This section collects effective electron mass, minimum direct gap and effective hole mass for 7 crystals of space group P3m1 that contain oxygen. The values are results of PBE calculations carried out with GPAW. The crystal structures used here had been relaxed beforehand with PBEsol.

| crystal | electron mass (mₑ) | minimum direct gap (eV) | hole mass (mₑ) |
|---|---|---|---|
| LaLuO3 | 1.172 | 4.38 | 1.2 |
| Mg4SiGeO8 | 0.419 | 4.05 | 3.5 |
| LaScO3 | 1.046 | 3.82 | 2.0 |
| Mg4SiSnO8 | 0.427 | 3.04 | 3.4 |
| MgZn3O4 | 0.209 | 1.22 | 0.7 |
| MgZnCd2O4 | 0.120 | 0.41 | 0.4 |
| MgZn4CdO6 | 0.165 | 0.38 | 0.6 |

Among these crystals, LaLuO3 has the largest minimum direct gap (4.38 eV), while MgZn4CdO6 has the smallest (0.38 eV). There is a general tendency for the minimum direct gap to be larger in crystals whose effective electron mass is larger. Against this trend, LaScO3 has a larger effective electron mass than Mg4SiGeO8 (1.046 mₑ versus 0.419 mₑ), and still the minimum direct gap of LaScO3 is smaller: 3.82 eV against 4.05 eV.